## Calculated ionisation energy, electron affinity, net spin moment per atom and surface energy for films that contain fluorine

Listed below are the ionisation energy, electron affinity, net spin moment per atom and surface energy of 7 films that contain fluorine, as calculated with PBEsol in VASP 6.6.1.

| crystal | crystal structure | film | ionisation energy (eV) | electron affinity (eV) | net moment per atom (μB) | surface energy (J/m²) |
|---|---|---|---|---|---|---|
| LiCu2F5(001) | Cmcm | 4.9 Å | 7.473 | 7.259 | 0.25 | 0.47 |
| CoF2(100) | rutile | 11.5 Å | 5.897 | 5.755 | 1.00 | 0.65 |
| NaMoF6(001) | Fm-3m | 4.2 Å | 5.218 | 5.087 | 0.12 | 0.08 |
| AlFeF5(100) | Immm | 3.6 Å | 5.386 | 4.985 | 0.57 | 0.49 |
| BaNiF4(010) | Cmc2_1 | 14.4 Å | 5.780 | 5.159 | 0.33 | 0.31 |
| NaCoF4(010) | Cmmm | 7.1 Å | 7.498 | 7.228 | 0.67 | 0.15 |
| MnF2(001) | rutile | 9.9 Å | 4.257 | 2.964 | 1.67 | 0.58 |

In most cases, the crystal with the larger electron affinity also has the higher ionisation energy. An exception: LiCu2F5(001) has an electron affinity of 7.259 eV and NaCoF4(010) one of 7.228 eV, so the electron affinity of LiCu2F5(001) is larger. Even so, the ionisation energy of LiCu2F5(001) (7.473 eV) is lower than that of NaCoF4(010) (7.498 eV). The ionisation energy is highest for NaCoF4(010) (7.498 eV) and lowest for MnF2(001) (4.257 eV).